The table lists the maximum zone-centre phonon frequency without LO shift, longitudinal speed of sound, lattice parameter a and transverse speed of sound of 10 crystals of the Cu3Au type, which I calculated with SevenNet-0 in SevenNet.

```
crystal  max. phonon at Γ, no LO shift (cm⁻¹)  longitudinal speed of sound (km/s)  a (Å)  transverse speed of sound (km/s)
InAg3                                   128.3                               3.150  4.238                               1.1
InPt3                                   142.8                               3.751  4.053                               1.5
TiAl3                                   254.9                               5.675  3.979                               1.7
ThRh3                                   164.6                               4.169  4.140                               1.8
TiPt3                                   130.1                               4.275  3.953                               1.8
CoCu3                                   221.9                               4.960  3.610                               2.3
VZn3                                    215.4                               4.843  3.833                               2.3
FeNi3                                   293.0                               5.323  3.535                               2.5
Ni3Cu                                   261.6                               5.426  3.529                               2.6
TiNi3                                   254.0                               5.956  3.607                               2.7
```

Broadly, the maximum zone-centre phonon frequency without LO shift rises with the longitudinal speed of sound across the table, though not in every case. One exception is TiNi3: its longitudinal speed of sound is higher than that of FeNi3 (5.956 km/s against 5.323 km/s), yet its maximum zone-centre phonon frequency without LO shift is lower (254.0 cm⁻¹ against 293.0 cm⁻¹). TiNi3 has the highest longitudinal speed of sound in the table (5.956 km/s), and InAg3 has the lowest longitudinal speed of sound (3.150 km/s).